Defect formation energy and maximum atomic spin moment, computed for germanium vacancies

This table covers 16 germanium vacancies. Their defect formation energy and maximum atomic spin moment were calculated with PBE using the unnamed code.

\begin{tabular}{lrrrr}
\hline
crystal & crystal structure & defect & defect formation energy (eV) & max. spin moment of an atom (μB) \\
\hline
SiGe11 & Cm & Ge vacancy (site 2 of 11), cell of 23 atoms & 2.181 & 0.013 \\
K2GeAs2 & Ibam & Ge vacancy, cell of 29 atoms & 3.160 & 0.317 \\
MgZnSiGeO6 & R3 & Ge vacancy, cell of 39 atoms & 9.534 & 0.444 \\
LaYGeO5 & Pc & Ge vacancy (site 1 of 2), cell of 31 atoms & 8.756 & 0.618 \\
Si2GeN4 & Imma & Ge vacancy, cell of 55 atoms & 6.392 & 0.391 \\
Si7Ge4Sn & Cm & Ge vacancy (site 1 of 4), cell of 23 atoms & 1.574 & 0.014 \\
Ge2SiN4 & Pm & Ge vacancy (site 1 of 4), cell of 41 atoms & 8.763 & 0.642 \\
CaGe2O5 & P-1 & Ge vacancy (site 3 of 3), cell of 31 atoms & 10.807 & 0.766 \\
ZnCdGeSnO6 & R3 & Ge vacancy, cell of 39 atoms & 9.296 & 0.476 \\
SiGeN2O & Cm & Ge vacancy, −1.5\% biaxial strain in the (001) plane, cell of 34 atoms & 9.330 & 0.549 \\
Mg2SiGeO6 & R3 & Ge vacancy, cell of 39 atoms & 9.961 & 0.458 \\
GeSnO4 & P2\_1/c & Ge vacancy, cell of 35 atoms & 11.169 & 0.450 \\
Si3Ge2SnN8 & Pm & Ge vacancy (site 1 of 2), cell of 27 atoms & 8.159 & 0.673 \\
SiGe5N8 & Pm & Ge vacancy (site 4 of 5), cell of 41 atoms & 8.717 & 0.636 \\
Si3Ge3N8 & Pm & Ge vacancy (site 2 of 3), cell of 41 atoms & 8.645 & 0.693 \\
FeCu2GeS4 & I-42m & Ge vacancy, cell of 31 atoms & 1.742 & 2.946 \\
\hline
\end{tabular}

Of the crystals listed, the Ge vacancy in FeCu2GeS4 has the largest maximum atomic spin moment, 2.946 μB, and the Ge vacancy in SiGe11 the smallest, 0.013 μB. In this set, the maximum atomic spin moment does not follow the defect formation energy in any recognizable way.

For these energies, the defects are taken as neutral and atoms are exchanged with the pure elements.